For this screening we calculated the density, formation energy and Fermi velocity of 7 crystals that contain hafnium using PBEsol as implemented in GPAW 26.7.0, and the results are collected in the table.

\begin{tabular}{lrrrr}
\hline
crystal & structure & density (g/cm³) & formation energy (eV/atom) & mean Fermi velocity (×10⁵ m/s) \\
\hline
ZrHfSiGe & Pmmm & 8.59 & -0.59 & 4.21 \\
HfV & WC type & 10.66 & 0.39 & 2.39 \\
HfNbN & P3m1 & 11.12 & -1.20 & 3.60 \\
HfH2 & fluorite & 11.65 & -0.57 & 2.85 \\
HfCu & CsCl type & 12.26 & -0.10 & 2.62 \\
Hf2BO & R-3m & 12.53 & -1.63 & 6.53 \\
HfTaNi2 & P4/mmm & 13.32 & -0.26 & 3.54 \\
\hline
\end{tabular}

The highest formation energy belongs to HfV and the lowest formation energy to Hf2BO, with 0.39 eV/atom and -1.63 eV/atom respectively. On the whole, the Fermi velocity and the formation energy run against each other: where the Fermi velocity is higher, the formation energy tends to be lower. Compare ZrHfSiGe with HfNbN: the Fermi velocity is higher for ZrHfSiGe (4.21 ×10⁵ m/s against 3.60 ×10⁵ m/s), while the formation energy is higher (-0.59 eV/atom against -1.20 eV/atom). A nearly equal Fermi velocity, 3.60 ×10⁵ m/s for HfNbN and 3.54 ×10⁵ m/s for HfTaNi2, does not mean a similar formation energy: here it is -1.20 eV/atom against -0.26 eV/atom.